I ran r2SCAN calculations in the unnamed plane-wave code for 11 films that contain nitrogen. The table gives their work function and mean nearest-neighbour distance.

| crystal | crystal structure | film | work function (eV) | mean nearest-neighbour distance (Å) |
|---|---|---|---|---|
| Cr2N(10-10) | P-31m | 12.3 Å | 4.31 | 1.8875 |
| Ga3Sb2N(100) | I-4m2 | 7.8 Å | 4.37 | 2.2835 |
| ZrHfNbN3(11-20) | P3m1 | 7.9 Å | 3.24 | 2.1198 |
| Ta2N(10-11) | P-31m | 6.7 Å | 3.62 | 2.0793 |
| V8N(100) | P4_2/mnm | 8.6 Å | 4.76 | 2.1998 |
| ZrHfTiN3(010) | Imm2 | 8.9 Å | 2.15 | 2.1345 |
| NbN(110) | zinc blende | 16.8 Å | 4.08 | 2.0067 |
| In5Sb3N2(110) | – | 12 Å, N at the surface | 4.10 | 2.4200 |
| NbMoN2(11-20) | P3m1 | 5.8 Å | 3.82 | 2.0657 |
| Ti3CN2(10-10) | P-3m1 | 5.2 Å | 3.88 | 1.9267 |
| Sc2InN3(10-10) | P-3m1 | 5.6 Å | 2.82 | 2.0259 |

For work function, V8N(100) is at the top with 4.76 eV. ZrHfTiN3(010) is at the bottom with 2.15 eV. Knowing the mean nearest-neighbour distance of a crystal here tells you little about its work function. The mean nearest-neighbour distance hardly differs between NbN(110) and Sc2InN3(10-10) (2.0067 Å and 2.0259 Å). The work function does: 4.08 eV for NbN(110), 2.82 eV for Sc2InN3(10-10).